Each row of the table is one of 9 crystals of space group P-1 that contain molybdenum. The lattice parameter b and lattice parameter a are given for each. The calculations used PET-OMat-S and were run in UPET.

| crystal | b (Å) | a (Å) |
|---|---|---|
| TaNbMo2O8 | 5.14 | 5.139 |
| WMo3 | 5.25 | 5.252 |
| TaW12Mo | 5.29 | 5.294 |
| WMoO6 | 5.40 | 5.363 |
| TiTa8NbMo2 | 5.45 | 5.445 |
| Li2CuMo2O8 | 5.48 | 5.101 |
| Ir2WMoO8 | 5.63 | 4.649 |
| Mo6PbSe4S4 | 6.82 | 6.642 |
| TiAl12WMo2 | 7.32 | 4.998 |

For Mo6PbSe4S4 the lattice parameter a is 6.642 Å. No crystal in the table goes above that. For Ir2WMoO8 it is 4.649 Å, and none goes below. Now compare lattice parameter b and lattice parameter a. In this table there is no clear relation between them.